### Crystals of space group C2/c: formation energy, volume per atom and net spin moment per atom

Using VASP at the r2SCAN level, we obtain the formation energy, volume per atom and net spin moment per atom for 10 crystals of space group C2/c. The table below summarizes them. We derive the mean atomic mass from the formula alone, not from the calculations.

| crystal | mean atomic mass (u) | formation energy (eV/atom) | volume per atom (Å³) | net moment per atom (μB) |
|---|---|---|---|---|
| NiPd3 | 94 | -0.0016 | 14.159 | 0.50 |
| CoPd3 | 95 | -0.0086 | 14.302 | 0.77 |
| NaFeSn2O6 | 41 | -1.7178 | 13.841 | 0.50 |
| CuSi2SnO6 | 33 | -2.1947 | 12.776 | 0.10 |
| Mn2CrO4 | 32 | -2.2339 | 10.848 | 0.29 |
| Sr2MnO3 | 46 | -2.6253 | 15.642 | 0.83 |
| NbVO4 | 35 | -2.7884 | 10.098 | 0.33 |
| VZnF5 | 30 | -2.9536 | 12.487 | 0.29 |
| LuTiSi2O7 | 36 | -3.2724 | 11.839 | 0.09 |
| MgVF5 | 24 | -3.5001 | 12.205 | 0.29 |

Among these crystals, Sr2MnO3 has the largest net spin moment per atom, 0.83 μB, and LuTiSi2O7 the smallest, 0.09 μB. As a rule, though not without exception, the crystals with the larger volume per atom also show the larger net spin moment per atom. Compare CuSi2SnO6 with NbVO4. The volume per atom of CuSi2SnO6 is larger (12.776 Å³ against 10.098 Å³), while its net spin moment per atom is smaller (0.10 μB against 0.33 μB). Not every crystal in this set is known to be makeable, since calculations of this kind do not decide the question. Some exist only on paper.